Calculations with PBE in the unnamed plane-wave code were carried out for 10 point defects in crystals that contain germanium, and the resulting outward shift of the neighbours, maximum shift of a host atom and gap between filled and empty levels are collected in the table.

```
crystal     crystal structure                                                     defect  mean outward shift of neighbours (Å)  max. shift of a host atom (Å)  gap between filled and empty levels (eV)
Si2Ge13Sn                P3m1                Ge vacancy (site 8 of 13), cell of 63 atoms                                  -0.4                            0.5                                      0.00
Ge3N4                  P6_3/m                  N vacancy (site 1 of 2), cell of 41 atoms                                  -0.1                            0.1                                      0.00
SiGe4Sn3                   Cm                 Sn vacancy (site 3 of 3), cell of 31 atoms                                  -0.3                            0.6                                      0.00
LaYGeO5                    Pc                 Ge vacancy (site 1 of 2), cell of 31 atoms                                   0.4                            1.0                                      0.29
SiGe3Sn2N8               R-3m  N vacancy (next to 2 Ge, 1 Si and 1 Sn), cell of 27 atoms                                   0.0                            0.2                                      0.00
SiGe6                    R-3m                 Ge vacancy (site 5 of 6), cell of 55 atoms                                  -0.6                            2.2                                      0.00
SiGeO4                   Cmmm        O vacancy (next to 2 Ge and 1 Si), cell of 47 atoms                                   0.0                            0.2                                      2.75
Hg4GeSnSe8                 C2          Hg-on-Se antisite (site 2 of 4), cell of 28 atoms                                   0.3                            0.5                                      0.09
MgTi2GeO6                  R3                               Ge vacancy, cell of 39 atoms                                   0.1                            0.4                                      1.28
Si2GeN4                  Imma                 Si vacancy (6-fold site), cell of 27 atoms                                   0.4                            0.6                                      1.62
```

A larger gap between filled and empty levels mostly goes together with a larger outward shift of the neighbours in this table. Exceptions exist, such as the O vacancy in SiGeO4 compared with the Ge vacancy in LaYGeO5. The gap between filled and empty levels of the O vacancy in SiGeO4 (2.75 eV) is larger than that of the Ge vacancy in LaYGeO5 (0.29 eV), but its outward shift of the neighbours (0.0 Å) is smaller than 0.4 Å. The 3 crystals that contain oxygen have a mean gap between filled and empty levels of 1.44 eV. For the remaining crystals it is 0.24 eV.